# Values of minimum direct gap, effective hole mass and effective electron mass for crystals of two elements

Values of minimum direct gap, effective hole mass and effective electron mass are given for 6 crystals of two elements. They were obtained from r2SCAN calculations run in the unnamed code. Crystal structures were relaxed beforehand with PBEsol.

```
crystal,minimum direct gap (eV),hole mass (mₑ),electron mass (mₑ)
Si3N4 (P31c),5.4,1.390,0.68
Si2C3 (R3m),1.8,0.601,0.41
Al2O3 (R-3),6.8,2.042,0.40
WO3 (P6/mmm),1.7,1.872,0.28
SiGe (R3m),1.0,0.145,0.27
Ga2Se3 (P6_122),1.7,0.634,0.16
```

The effective hole mass ranges from 0.145 mₑ for SiGe to 2.042 mₑ for Al2O3. The table shows a broad positive relation between effective hole mass and minimum direct gap: a larger effective hole mass usually accompanies a larger minimum direct gap. A deviation: WO3 has effective hole mass 1.872 mₑ and minimum direct gap 1.7 eV, while Si2C3 has effective hole mass 0.601 mₑ and minimum direct gap 1.8 eV. Although the effective hole mass of WO3 is larger, its minimum direct gap is smaller. For the 3 members that contain silicon, the mean effective hole mass is 0.712 mₑ. For all other members it is 1.516 mₑ.